We collect here the effective hole mass and minimum direct gap of 16 crystals that contain tellurium. GLLB-SC calculations in GPAW provide every value. Before these calculations, the crystal structures had been relaxed with rev-vdW-DF2. These calculations leave open whether every crystal listed here can be made. Some exist only on paper.

```
crystal      structure  hole mass (mₑ)  minimum direct gap (eV)
FeTe2C2N2         C2/m           1.384                      1.7
MoTeSe           P-3m1           1.254                      1.4
MoTeSe            C2/m           1.629                      1.3
Sn4TeSe2S           Pm           0.416                      1.2
W3MoTe8           Pmm2           0.514                      1.2
SiSnTe2F2       Pmn2_1           0.812                      1.2
AlInTeSe          P3m1           0.359                      1.1
WMoTeSe3          P3m1           1.218                      1.1
Mo4Te7S             Cm           3.275                      1.1
WMoTe2SeS         P3m1           1.064                      1.0
Ge2Pb2TeSe3         Pm           0.257                      1.0
GeBiSbTe4          R3m           0.080                      0.7
Ge4Te3S             Pm           0.123                      0.6
GeBi2Sb2Te7       P3m1           0.075                      0.6
Ge2SbAsTe5        P3m1           0.047                      0.4
GeSnSb4Te8        C2/m           0.050                      0.3
```

The table shows a tendency for the minimum direct gap to increase along with the effective hole mass. Compare WMoTeSe3 with Sn4TeSe2S: the effective hole mass of WMoTeSe3, 1.218 mₑ, exceeds that of Sn4TeSe2S, 0.416 mₑ, yet the minimum direct gap of WMoTeSe3, 1.1 eV, is smaller than the 1.2 eV of Sn4TeSe2S.